## Crystals that contain carbon and their calculated formation energy and volume per atom

These 12 crystals that contain carbon are listed with their formation energy and volume per atom, which we calculated with PBEsol in GPAW. Unlike the other columns, the mean atomic mass is fixed by the formula rather than calculated.

| crystal | structure | formation energy (eV/atom) | mean atomic mass (u) | volume per atom (Å³) |
|---|---|---|---|---|
| Si2C | Imma | 0.383 | 22.73 | 12.132 |
| SiSn2C | Cm | 0.344 | 69.38 | 19.326 |
| WSi3C4 | P-43m | 0.267 | 39.52 | 11.218 |
| TaSiSnC | Pmn2_1 | 0.255 | 84.94 | 15.367 |
| CdAgC12 | P6/mmm | 0.230 | 26.03 | 14.252 |
| Si5Ge5PbC | Cm | 0.179 | 60.23 | 20.668 |
| Ta2NbW2C5 | C2/m | -0.339 | 88.25 | 10.664 |
| CeNi2B2C | I4/mmm | -0.503 | 48.52 | 10.880 |
| HfTa4C5 | C2/m | -0.756 | 96.23 | 11.194 |
| Ti3Nb3Al2C4 | P-3m1 | -0.765 | 43.69 | 12.794 |
| Sc3C2Cl | P-3m1 | -1.072 | 32.39 | 14.515 |
| Zr3C2N | P6_322 | -1.141 | 51.95 | 12.363 |

- The volume per atom spans from Ta2NbW2C5, at 10.664 Å³, to Si5Ge5PbC, at 20.668 Å³.
- In this table, formation energy and volume per atom show no clear relation.
- Averaged over the 5 crystals that contain silicon, the volume per atom is 15.742 Å³, against 12.380 Å³ for the rest.